Crystals that contain aluminium and their longitudinal speed of sound and Debye temperature

This table covers longitudinal speed of sound and Debye temperature for 14 crystals that contain aluminium. The numbers come from calculations. They were run in Quantum ESPRESSO with PBEsol.

| crystal | structure | longitudinal speed of sound (km/s) | elastic Debye temperature (K) |
|---|---|---|---|
| Al2GaSb3 | P3m1 | 4.469 | 273.34 |
| AlSb | wurtzite | 4.654 | 279.39 |
| Al2InSbAs2 | I-4m2 | 4.713 | 290.62 |
| AlIn2AsP2 | Cm | 5.066 | 317.14 |
| TiTaAl2 | Pmmm | 5.717 | 413.05 |
| Sc3Al3Ga2Ir | P-62m | 6.008 | 458.26 |
| Al2AsP | R-3m | 6.483 | 458.11 |
| Ba2NbAlO6 | Fm-3m | 6.933 | 567.80 |
| HfAlB4 | Pmmm | 7.525 | 696.46 |
| Sc3AlO | Pm-3m | 7.544 | 578.65 |
| Al6P5N | P31m | 8.109 | 560.92 |
| ScAl3N4 | Cm | 9.307 | 730.48 |
| LiAlC | half-Heusler | 11.095 | 1119.24 |
| ScAl5N6 | C2/m | 11.139 | 1099.68 |

Compare the Debye temperature with the longitudinal speed of sound. Crystals with a higher Debye temperature mostly have a higher longitudinal speed of sound too. This is a tendency, not a rule. HfAlB4 and Al6P5N break this trend. HfAlB4 has the higher Debye temperature of the two, 696.46 K against 560.92 K. Yet its longitudinal speed of sound is lower: 7.525 km/s against 8.109 km/s. Among these crystals, LiAlC has the highest Debye temperature. Al2GaSb3 has the lowest one.